For 12 films with (010) faces that contain germanium, the mean nearest-neighbour distance and surface energy shown below come from calculations with PET-OMAD-S, run in UPET.

```
crystal           crystal structure    film  mean nearest-neighbour distance (Å)  surface energy (J/m²)
Ge2SiN4(010)                 P2_1/m   7.6 Å                                 1.74                   2.30
TiGeO4(010)                    Cmmm  13.0 Å                                 1.86                   0.94
GeSnN2(010)                    Ima2   3.8 Å                                 1.87                   1.14
HfGeO4(010)                    Cmmm  13.4 Å                                 1.92                   1.19
Cu2GeS3(010)                     Cc  11.1 Å                                 2.23                   0.43
Pd5PtGe3(010)                  Amm2   5.8 Å                                 2.47                   1.48
MoGe2(010)                     Pnma   3.5 Å                                 2.51                   1.89
W2Si3Ge(010)                   Amm2   9.1 Å                                 2.54                   2.07
Zr2SiGe(010)                 P2_1/m   5.8 Å                                 2.58                   1.81
WSiGe(010)                     Cmmm  11.9 Å                                 2.58                   1.91
TiGe2(010)                     Fddd  13.0 Å                                 2.60                   1.58
Ge3Sn2Te4Se(010)                 Cm   4.2 Å                                 2.74                   0.26
```

Ge2SiN4(010) tops the list for surface energy with 2.30 J/m², while Ge3Sn2Te4Se(010) comes last with 0.26 J/m². In this table, mean nearest-neighbour distance and surface energy show no clear relation to each other. On average, the surface energy comes to 2.02 J/m² for the 4 crystals that contain silicon, and to 1.11 J/m² for the rest.